The table below lists mean nearest-neighbour distance, density of states near the Fermi level and work function for 10 films that contain zirconium, calculated with PBEsol in the unnamed plane-wave code.

| crystal | crystal structure | film | mean nearest-neighbour distance (Å) | DOS within 0.2 eV of the Fermi level (states/eV per atom) | work function (eV) |
|---|---|---|---|---|---|
| ZrCoBC(100) | – | 10 Å, Co at the surface | 1.82 | 0.5 | 4.429 |
| ZrB2(10-11) | P6/mmm | 12.9 Å | 2.02 | 0.2 | 4.175 |
| Zr2Nb3Rh5(101) | – | 11 Å, Zr at the surface | 2.69 | 0.9 | 4.091 |
| ZrTi2NbSi4(100) | – | 10 Å, Nb at the surface | 2.55 | 0.5 | 4.064 |
| ZrWC2(11-20) | – | 9 Å, W at the surface | 2.13 | 0.5 | 3.890 |
| Zr2Rh(101) | I4/mcm | 10.5 Å | 2.67 | 1.3 | 3.833 |
| ZrTi4N5(100) | C2/m | 13.1 Å | 2.02 | 0.4 | 3.820 |
| ZrRuAs(10-10) | P-62m | 17.0 Å | 2.57 | 0.7 | 3.725 |
| Zr3TaW2C6(11-20) | – | 9 Å, Ta at the surface | 2.15 | 0.5 | 3.703 |
| Zr3O2(10-11) | – | 12 Å, Zr at the surface | 2.18 | 0.5 | 2.948 |

As a rule, mean nearest-neighbour distance and density of states near the Fermi level go up together here: a larger mean nearest-neighbour distance mostly comes with a higher density of states near the Fermi level. ZrB2(10-11) goes against this: its mean nearest-neighbour distance is larger than that of ZrCoBC(100) (2.02 Å against 1.82 Å), yet its density of states near the Fermi level is lower (0.2 states/eV per atom against 0.5 states/eV per atom). The highest density of states near the Fermi level in the table belongs to Zr2Rh(101) (1.3 states/eV per atom), the lowest to ZrB2(10-11) (0.2 states/eV per atom).